All the values in the table below come from calculations, not measurements: PET-MAD-S 1.6 in UPET 0.3.1 was used to work out the formation energy, Poisson's ratio and longitudinal speed of sound of 10 crystals of four elements.

| crystal | formation energy (eV/atom) | Poisson's ratio | longitudinal speed of sound (km/s) |
|---|---|---|---|
| PtReTe2S2 (Imm2) | -0.346 | 0.3517 | 2.8 |
| Cd3Hg3Te4Se2 (P3m1) | -0.422 | 0.3563 | 2.9 |
| Sn8Pb2Te5Se5 (Cm) | -0.395 | 0.2560 | 3.0 |
| Ta4AlTe4Se4 (F-43m) | -0.720 | 0.3595 | 3.1 |
| InAuPtSn (P3m1) | -0.424 | 0.3619 | 3.2 |
| BaCu2AsP (I4mm) | -0.641 | 0.3025 | 4.1 |
| TiWSi2Ge2 (F222) | -0.247 | 0.1947 | 6.1 |
| Zr2Nb2Si3Ge (Pm) | -0.764 | 0.2523 | 6.4 |
| Sc2AlGa3N6 (P3m1) | -1.065 | 0.2571 | 8.5 |
| Ti3Mo3C2N4 (P-3m1) | -0.737 | 0.2441 | 8.6 |

The highest formation energy in this table is that of TiWSi2Ge2, -0.247 eV/atom, while the lowest is that of Sc2AlGa3N6, -1.065 eV/atom. As a rule, crystals with a higher longitudinal speed of sound have a lower formation energy, though there are exceptions.

Compare TiWSi2Ge2 with Cd3Hg3Te4Se2. Although TiWSi2Ge2 has the higher longitudinal speed of sound of the two (6.1 km/s and 2.9 km/s), its formation energy of -0.247 eV/atom is higher than the -0.422 eV/atom of Cd3Hg3Te4Se2. The longitudinal speed of sound of Sc2AlGa3N6 is 8.5 km/s, very close to the 8.6 km/s of Ti3Mo3C2N4. Their formation energy, on the other hand, is quite different, at -1.065 eV/atom and -0.737 eV/atom.